### Mean nearest-neighbour distance and density of states near the Fermi level for a set of crystals that contain zirconium

I run PBE calculations in VASP 6.6.1 for 9 crystals that contain zirconium, and the table shows the resulting mean nearest-neighbour distance and density of states near the Fermi level.

| crystal | mean nearest-neighbour distance (Å) | DOS within 0.2 eV of the Fermi level (states/eV per atom) |
|---|---|---|
| BaZrIn3Sn3 (P4mm) | 3.2411 | 0.61 |
| MgZr2TiBi2 (Immm) | 2.9922 | 0.66 |
| Zr6VTe2 (P-62m) | 2.8545 | 0.91 |
| Zr3Zn4W3 (Amm2) | 2.5391 | 1.00 |
| ZrTi2NbSi4 (Pm) | 2.5214 | 0.47 |
| Zr2MoN3 (Immm) | 2.2362 | 0.43 |
| ZrHf2CrN4 (Pmm2) | 2.2097 | 0.40 |
| ZrCr4N5 (R-3m) | 2.0965 | 0.58 |
| ZrSiN2 (Pmmn) | 1.9769 | 0.22 |

The mean nearest-neighbour distance and the density of states near the Fermi level mostly go together. A larger mean nearest-neighbour distance usually comes with a higher density of states near the Fermi level. BaZrIn3Sn3 and Zr3Zn4W3 go against this: BaZrIn3Sn3 has the larger mean nearest-neighbour distance (3.2411 Å against 2.5391 Å), yet its density of states near the Fermi level is lower, 0.61 states/eV per atom against 1.00 states/eV per atom.

Zr2MoN3 and ZrCr4N5 break the trend too: Zr2MoN3 has the larger mean nearest-neighbour distance (2.2362 Å against 2.0965 Å), yet its density of states near the Fermi level of 0.43 states/eV per atom is lower than the 0.58 states/eV per atom of ZrCr4N5. Of all the crystals here, BaZrIn3Sn3 comes out with the largest mean nearest-neighbour distance (3.2411 Å), while ZrSiN2 has the smallest (1.9769 Å).